# Data set on films that contain sulfur: band gap, electron affinity, surface energy and ionisation energy

For 8 films that contain sulfur, the band gap, electron affinity, surface energy and ionisation energy were computed with PBE using SIESTA, and the results are collected in the following table.

```
crystal           crystal structure    film  band gap (eV)  electron affinity (eV)  surface energy (J/m²)  ionisation energy (eV)
NaSbSeS(11-20)                  R3m   8.1 Å          1.501                   2.909                  0.271                   4.410
Sn5Se3S2(11-20)                R-3m   6.3 Å          0.438                   4.003                  0.462                   4.441
Sn2SeS(100)                  Pmn2_1   4.1 Å          0.890                   3.893                  0.260                   4.783
PbSnS2(10-10)                  R-3m   7.3 Å          0.788                   4.095                  0.356                   4.883
Pb4TeS3(100)                   C2/m  14.2 Å          1.345                   3.918                  0.453                   5.263
CdZnS2(11-20)                   R3m  11.8 Å          1.978                   3.964                  0.404                   5.942
MgZn2CdS4(11-20)               P3m1   9.9 Å          2.463                   3.545                  0.430                   6.008
ZnS(10-10)                 wurtzite  13.3 Å          2.494                   3.594                  0.456                   6.089
```

Of the crystals listed, PbSnS2(10-10) has the largest electron affinity, 4.095 eV, and NaSbSeS(11-20) has the smallest electron affinity, 2.909 eV. In general, the electron affinity is smaller where the band gap is larger. This does not hold for CdZnS2(11-20) compared with Sn2SeS(100). With a larger band gap, 1.978 eV versus 0.890 eV, CdZnS2(11-20) nonetheless has a larger electron affinity, 3.964 eV versus 3.893 eV. A mean electron affinity of 3.997 eV is obtained for the 3 crystals that contain tin, compared with 3.586 eV for the others.